Here we have calculated the band gaps for 10 crystals that contain sulfur, using mBJ as the method and VASP as the program, and collected the results in a table. The geometry of each crystal was taken from a previous relaxation, which used PBE as its method. The mean atomic mass in the table is not a result of the calculations. It follows directly from the chemical formula.

\begin{tabular}{lrrr}
\hline
crystal & structure & band gap (eV) & mean atomic mass (u) \\
\hline
BaPbS2O8 & Pmc2\_1 & 6.191 & 45 \\
Mg3B2S6 & Pnnm & 2.992 & 26 \\
Mg2SeS & F-43m & 4.128 & 40 \\
GeSn2S3 & P-3m1 & 0.395 & 68 \\
Cd2TeS & P-4m2 & 1.648 & 96 \\
InPS3 & Immm & 1.821 & 48 \\
CrAgSeS & R3m & 1.203 & 68 \\
Ca2ZrHfS6 & R3 & 2.318 & 54 \\
CuAg2TeS3I & Cm & 1.325 & 79 \\
KMg2AsS & I-4m2 & 2.156 & 39 \\
\hline
\end{tabular}

If we sort the table by band gap, BaPbS2O8 comes out on top with 6.191 eV, and GeSn2S3 sits at the bottom with 0.395 eV. In most cases, the crystal with the larger band gap of a pair is also the one whose mean atomic mass is lower, so one property tends to fall as the other rises. We should not expect the rule to hold for every pair. For Cd2TeS and GeSn2S3, the band gap values are 1.648 eV and 0.395 eV, so Cd2TeS has the larger one, but the mean atomic mass values are 96 u and 68 u, and the mean atomic mass of Cd2TeS is higher.